For this part of the report, 16 crystals of the CsCl type were calculated with SevenNet-l3i5 in SevenNet 0.13.0, and their elastic constant C11 and Young's modulus are given in the table.

<table>
<tr><th>crystal</th><th>C11 (GPa)</th><th>Young's modulus (GPa)</th></tr>
<tr><td>CoSn</td><td>172.9</td><td>72.34</td></tr>
<tr><td>SrHg</td><td>48.0</td><td>38.88</td></tr>
<tr><td>MnSi</td><td>207.5</td><td>167.99</td></tr>
<tr><td>NbMo</td><td>283.8</td><td>117.28</td></tr>
<tr><td>AlIr</td><td>253.1</td><td>119.04</td></tr>
<tr><td>MgAu</td><td>87.3</td><td>26.18</td></tr>
<tr><td>TiRu</td><td>352.9</td><td>185.13</td></tr>
<tr><td>InPd</td><td>115.2</td><td>21.55</td></tr>
<tr><td>TaNb</td><td>230.6</td><td>30.73</td></tr>
<tr><td>AlCo</td><td>257.8</td><td>224.57</td></tr>
<tr><td>LiMg</td><td>30.4</td><td>22.32</td></tr>
<tr><td>AlRh</td><td>224.3</td><td>134.33</td></tr>
<tr><td>LiPd</td><td>66.6</td><td>53.32</td></tr>
<tr><td>SrMg</td><td>29.6</td><td>26.00</td></tr>
<tr><td>TiCu</td><td>149.2</td><td>89.70</td></tr>
<tr><td>ScRu</td><td>225.6</td><td>113.77</td></tr>
</table>

Of all the crystals in the table, AlCo had the highest Young's modulus (224.57 GPa), and InPd had the lowest Young's modulus (21.55 GPa). Crystals with a higher elastic constant C11 tended to have a higher Young's modulus as well.

This did not hold for TaNb and TiCu. The elastic constant C11 of TaNb was higher, 230.6 GPa against 149.2 GPa, yet its Young's modulus was lower, 30.73 GPa against 89.70 GPa. Although the elastic constant C11 of AlIr (253.1 GPa) was very close to that of AlCo (257.8 GPa), the Young's modulus was clearly different: 119.04 GPa for AlIr and 224.57 GPa for AlCo. The mean Young's modulus was 159.31 GPa for the 3 crystals that contain aluminium and 74.25 GPa for the remaining ones. Going down the group in the series AlCo 224.57 GPa, AlRh 134.33 GPa, AlIr 119.04 GPa, the Young's modulus fell each time.